**Substitution energy and distance to the site's neighbours for a set of tellurium-doped crystals**

This section reports the substitution energy and distance to the site's neighbours of 11 tellurium-doped crystals. The values were computed at the PBE level using GPAW.

\begin{tabular}{lrrrr}
\hline
crystal & crystal structure & defect & substitution energy (eV) & mean distance to neighbours (Å) \\
\hline
BP & wurtzite & Te-doped, cell of 36 atoms & 3.72 & 2.20 \\
NaBr & rock salt & Te-doped, cell of 32 atoms & 3.32 & 3.15 \\
Ta5AuS & F-43m & Te-doped, cell of 28 atoms & 3.03 & 2.70 \\
Ir2P & antifluorite & Te-doped, cell of 24 atoms & 2.92 & 2.56 \\
InBr & Cmcm & Te-doped, cell of 24 atoms & 1.64 & 3.15 \\
Hf2Si2SeS & P4mm & Te-doped, cell of 24 atoms & 1.54 & 2.94 \\
Al2AsP & R3m & Te-doped, cell of 28 atoms & 1.23 & 2.69 \\
YCI & – & Te-doped, sheet, cell of 24 atoms & 1.10 & 3.01 \\
Na2Re2AsP & P4mm & Te-doped, +3\% biaxial strain in the (001) plane, cell of 24 atoms & 1.07 & 2.69 \\
ZnCdSe2 & P3m1 & Te-doped, cell of 36 atoms & 0.64 & 2.73 \\
Al5SbAs4 & I-4 & Te-doped, cell of 40 atoms & 0.52 & 2.75 \\
\hline
\end{tabular}

Averaged over the 4 crystals that contain phosphorus, the distance to the site's neighbours is 2.54 Å. The remaining crystals average 2.92 Å. The substitution energy and the distance to the site's neighbours appear to vary independently of each other within this set. Each defect is neutral. The atoms added or removed are exchanged with the pure elements, and the energies refer to this.